Calculations with PW91 in SIESTA give the maximum zone-centre phonon frequency without LO shift and density of the 9 crystals that contain gallium shown in the table. Note on the columns: the mean atomic mass is obtained from the formula, not from the calculations.

```
crystal             max. phonon at Γ, no LO shift (cm⁻¹)  density (g/cm³)  mean atomic mass (u)
GaIr (CsCl type)                                  168.96             15.0                130.97
GaIn2Sb3 (Imm2)                                   194.70              5.3                110.77
GaRu (CsCl type)                                  199.35             10.1                 85.40
GaInBiAs (R3m)                                    220.13              6.1                117.11
GaInSbAs (R3m)                                    229.90              5.2                 95.31
GaAs (zinc blende)                                252.52              5.0                 72.32
AlGaBiSb (P3m1)                                   301.98              5.5                106.86
GaInSbP (R3m)                                     319.04              4.9                 84.32
GaInP2 (P-4m2)                                    326.44              4.3                 61.62
```

The maximum zone-centre phonon frequency without LO shift and the density tend to run in opposite directions: where the maximum zone-centre phonon frequency without LO shift is higher, the density is usually lower. An exception: GaInBiAs has a higher maximum zone-centre phonon frequency without LO shift than GaIn2Sb3 (220.13 cm⁻¹ and 194.70 cm⁻¹), but the density of GaInBiAs, 6.1 g/cm³, is higher than that of GaIn2Sb3, 5.3 g/cm³. The tendency fails for AlGaBiSb and GaInSbAs too. Although the maximum zone-centre phonon frequency without LO shift of AlGaBiSb, 301.98 cm⁻¹, is higher than that of GaInSbAs, 229.90 cm⁻¹, the density of AlGaBiSb, 5.5 g/cm³, is higher than that of GaInSbAs, 5.2 g/cm³. The maximum zone-centre phonon frequency without LO shift is highest for GaInP2 and lowest for GaIr, at 326.44 cm⁻¹ and 168.96 cm⁻¹ respectively.